This table holds 9 crystals of space group Amm2. Its columns give the mean nearest-neighbour distance and Young's modulus. All values came from MACE-MPA-0 calculations in MACE 0.3.16.

| crystal | mean nearest-neighbour distance (Å) | Young's modulus (GPa) |
|---|---|---|
| Zn3CdSeS3 | 2.42 | 65 |
| YbZrSi2 | 2.64 | 148 |
| Ni2Pd4Si3 | 2.38 | 155 |
| CrFe2B3 | 1.94 | 426 |
| GeSn4C3 | 2.26 | 105 |
| AlInAs2 | 2.76 | 84 |
| Ti3MoCN3 | 2.09 | 364 |
| CaCdPtSn | 2.83 | 66 |
| Hf3TiN2 | 2.17 | 154 |

CaCdPtSn had the largest mean nearest-neighbour distance in the table, 2.83 Å. CrFe2B3 had the smallest, 1.94 Å. A higher Young's modulus generally went with a smaller mean nearest-neighbour distance. This was a tendency, not a strict rule. The tendency failed for AlInAs2 and Zn3CdSeS3. AlInAs2 had a higher Young's modulus (84 GPa against 65 GPa). But its mean nearest-neighbour distance of 2.76 Å was larger than the 2.42 Å of Zn3CdSeS3. These were calculated crystals. The calculations did not show that all can be made, and some exist only on paper.